The following table gives 10 crystals of two elements together with their elastic constant C12, elastic constant C44, Young's modulus and elastic constant C11, as obtained from MACE-MPA-0 calculations run in MACE.

\begin{tabular}{lrrrrr}
\hline
crystal & structure & C12 (GPa) & C44 (GPa) & Young's modulus (GPa) & C11 (GPa) \\
\hline
AlSb & Pa-3 & 34.1 & 22.71 & 59 & 80 \\
HfCo & CsCl type & 110.5 & 55.32 & 144 & 215 \\
CdSe & zinc blende & 34.3 & 18.96 & 34 & 48 \\
Rh3Mo & Cu3Au type & 204.9 & 194.00 & 421 & 472 \\
CuCl & zinc blende & 32.7 & 12.99 & 26 & 44 \\
FeNi3 & Cu3Au type & 164.3 & 131.73 & 266 & 308 \\
ZrS2 & fluorite & 71.8 & 1.31 & 31 & 163 \\
PtSb & NiAs type & 104.9 & 23.54 & 85 & 160 \\
BP & zinc blende & 117.4 & 149.05 & 235 & 213 \\
Nb8Sn & I4/mmm & 147.3 & 28.19 & 100 & 216 \\
\hline
\end{tabular}

- The elastic constant C44 follows the Young's modulus fairly well here. In most pairs of crystals, the one with the higher Young's modulus also has the higher elastic constant C44.
- FeNi3 and BP are an example that does not fit. Although the Young's modulus of FeNi3 is higher (266 GPa, versus 235 GPa for BP), its elastic constant C44 is lower (131.73 GPa, versus 149.05 GPa).
- The Young's modulus is highest for Rh3Mo (421 GPa) and lowest for CuCl (26 GPa).